**Table of mean nearest-neighbour distance, density and density of states near the Fermi level for crystals of space group R-3m that contain nitrogen**

Below are 10 crystals of space group R-3m that contain nitrogen. The mean nearest-neighbour distance, density and density of states near the Fermi level in the table come from PBEsol calculations run in VASP. The mean atomic mass follows from the formula alone and was not computed.

| crystal | mean atomic mass (u) | mean nearest-neighbour distance (Å) | density (g/cm³) | DOS within 0.2 eV of the Fermi level (states/eV per atom) |
|---|---|---|---|---|
| TiSiN2 | 26.0 | 1.9746 | 5.11 | 0.16 |
| Ti4C3N | 30.2 | 2.1218 | 5.14 | 0.21 |
| Zr2HfAl2N5 | 48.5 | 2.1339 | 7.71 | 0.23 |
| Ta4CN3 | 97.2 | 2.1779 | 15.15 | 0.36 |
| Ta5CN4 | 97.3 | 2.1826 | 15.21 | 0.37 |
| Hf2Ti2CN3 | 63.3 | 2.1827 | 9.94 | 0.31 |
| ZrNb3N4 | 53.2 | 2.2000 | 8.19 | 0.44 |
| GaSbN2 | 54.9 | 2.2475 | 7.44 | 0.17 |
| Zr5CN4 | 52.4 | 2.2813 | 7.25 | 0.33 |
| LaHfN2 | 86.4 | 2.3328 | 10.31 | 0.26 |

There is a tendency for the mean atomic mass to be higher where the density is higher. An exception to this is Zr2HfAl2N5 compared with GaSbN2. Its density is higher (7.71 g/cm³ against 7.44 g/cm³), and still its mean atomic mass (48.5 u) is lower than that of GaSbN2 (54.9 u).

Although the atoms in GaSbN2 are heavier, GaSbN2 has the lower density because they take up more room, 12.240 Å³ per atom compared with 10.441 Å³ for Zr2HfAl2N5. Since density is mean atomic mass over volume per atom, that accounts for it fully. The extremes of the density are Ta5CN4 at 15.21 g/cm³ and TiSiN2 at 5.11 g/cm³.